# Minimum direct gap, effective electron mass and density of crystals of space group C2

Each of the 10 crystals of space group C2 in the table was calculated with PBE in VASP 6.6.1, and the columns give the minimum direct gap, effective electron mass and density that came out. Keep in mind that volumes from PBE tend to be slightly larger than measured ones, which makes the densities slightly too low.

```
crystal	minimum direct gap (eV)	electron mass (mₑ)	density (g/cm³)
HfSi3O8	5.1	0.6	2.95
LaScSi2O7	4.8	2.5	4.06
ZrSiGe2O8	4.3	0.7	3.02
Zr6HfGeO16	4.2	1.6	6.40
MgSc6HfO12	4.0	0.8	3.89
CdSi2GeO7	2.9	0.4	4.73
Si2TeS3	2.2	0.5	2.92
Ga6AsP5	1.3	0.1	4.21
Cd4Sb6ICl	1.1	0.3	5.37
SiSn2PbO8	1.1	0.3	5.88
```

The 7 crystals that contain oxygen have a mean minimum direct gap of 3.8 eV, the others one of 1.5 eV. If you compare two crystals from the table, the one with the larger minimum direct gap usually also has the larger effective electron mass. The tendency does not hold for HfSi3O8 and Zr6HfGeO16. The minimum direct gap of HfSi3O8 is larger, 5.1 eV compared with 4.2 eV, but its effective electron mass, 0.6 mₑ, is smaller than that of Zr6HfGeO16, 1.6 mₑ.